## Table of density, volume per atom and maximum atomic spin moment for crystals that contain antimony

For 12 crystals that contain antimony, the density, volume per atom and maximum atomic spin moment were calculated with PBEsol, using VASP, and are summarised in the table. It should be kept in mind that some of these crystals are known only from calculations. Whether all of them can be made is not shown here.

| crystal | density (g/cm³) | volume per atom (Å³) | max. spin moment of an atom (μB) |
|---|---|---|---|
| Co3Ag3Sb2 (P4mm) | 9.91 | 15.6 | 1.56 |
| CrSb (NiAs type) | 7.47 | 19.3 | 2.63 |
| CrMoSb4 (P2/m) | 7.81 | 22.5 | 2.56 |
| YbMn2BiSb (P3m1) | 8.31 | 24.5 | 3.73 |
| FeNiSbI (P3m1) | 8.49 | 17.8 | 1.08 |
| Na2Ni3SbO8 (R-3m) | 5.00 | 11.2 | 0.72 |
| Cr3NiSb4 (P-3m1) | 7.78 | 18.7 | 2.72 |
| TbNiSb (half-Heusler) | 9.12 | 20.6 | 5.80 |
| Co2Pt2SnSb (R3m) | 11.38 | 18.2 | 1.72 |
| HfCrSb2 (P-3m1) | 9.08 | 21.7 | 2.73 |
| YMn2Sb2 (P-3m1) | 6.44 | 22.8 | 3.44 |
| BaNi2Sb2O8 (R-3) | 5.73 | 14.0 | 1.47 |

On the whole, the volume per atom is larger where the maximum atomic spin moment is larger, although the tendency is not strict. The tendency does not hold for Cr3NiSb4 compared with CrMoSb4. With maximum atomic spin moment values of 2.72 μB and 2.56 μB, their volumes per atom are 18.7 Å³ and 22.5 Å³, so the volume per atom of Cr3NiSb4 is smaller.